We report calculated band gap and mean nearest-neighbour distance for 10 crystals of space group C2/m that contain nitrogen. Calculations used LDA in GPAW 26.7.0.

```
crystal     band gap (eV)  mean nearest-neighbour distance (Å)
Sc2InN3               0.8                                2.197
Ca2MgC3N6             3.5                                1.500
ScGa2In3N6            1.3                                2.174
TaMo3N2               0.0                                2.074
ZrTiN2                0.0                                2.133
Y6ScInN8              0.4                                2.343
CaMg2C3N6             3.6                                1.479
WMo3N2                0.0                                2.079
Y3ScGa2N6             0.8                                2.249
HfTiN2                0.0                                2.128
```

No clear relation between band gap and mean nearest-neighbour distance is apparent in this set.